Table of net spin moment per atom, mean nearest-neighbour distance and formation energy: crystals that contain germanium

Below are net spin moment per atom, mean nearest-neighbour distance and formation energy for 11 crystals that contain germanium. The values come from WC calculations run in GPAW 26.7.0. The mean atomic mass is not a calculated result. It follows from the formula.

| crystal | structure | net moment per atom (μB) | mean atomic mass (u) | mean nearest-neighbour distance (Å) | formation energy (eV/atom) |
|---|---|---|---|---|---|
| Fe6Ge2B | P-62m | 1.38 | 54.57 | 2.26 | -0.219 |
| Fe6SiGeSn | P-6 | 1.37 | 61.61 | 2.39 | -0.101 |
| Fe6SiGeB | P-6 | 1.35 | 49.62 | 2.25 | -0.301 |
| Fe6SiGe2 | P-62m | 1.34 | 56.49 | 2.37 | -0.212 |
| Fe2CoGe | F-43m | 1.26 | 60.81 | 2.45 | -0.188 |
| MnCo2Ge | Heusler | 1.25 | 61.36 | 2.46 | -0.256 |
| Fe4Co2SiGe | P-4m2 | 1.24 | 55.25 | 2.42 | -0.290 |
| Mn2AlCo4Ge | P4/mmm | 1.13 | 55.65 | 2.45 | -0.316 |
| CoGe | CsCl type | 0.35 | 65.78 | 2.51 | -0.090 |
| YCrGe3 | P6_3/mmc | 0.26 | 71.76 | 2.56 | -0.415 |
| LaCrGe3 | P6_3/mmc | 0.25 | 81.76 | 2.60 | -0.511 |

Mostly, the net spin moment per atom is smaller in crystals whose mean nearest-neighbour distance is larger. Fe2CoGe and Fe4Co2SiGe go against this. Fe2CoGe has the larger mean nearest-neighbour distance (2.45 Å against 2.42 Å), yet its net spin moment per atom is larger: 1.26 μB against 1.24 μB.

The net spin moment per atom ranges from 0.25 μB for LaCrGe3 to 1.38 μB for Fe6Ge2B. Of the crystals listed, 6 contain iron. For them the net spin moment per atom averages 1.32 μB. The remaining crystals average 0.65 μB. Calculations of this kind do not show whether all these crystals can be made. Some exist only on paper.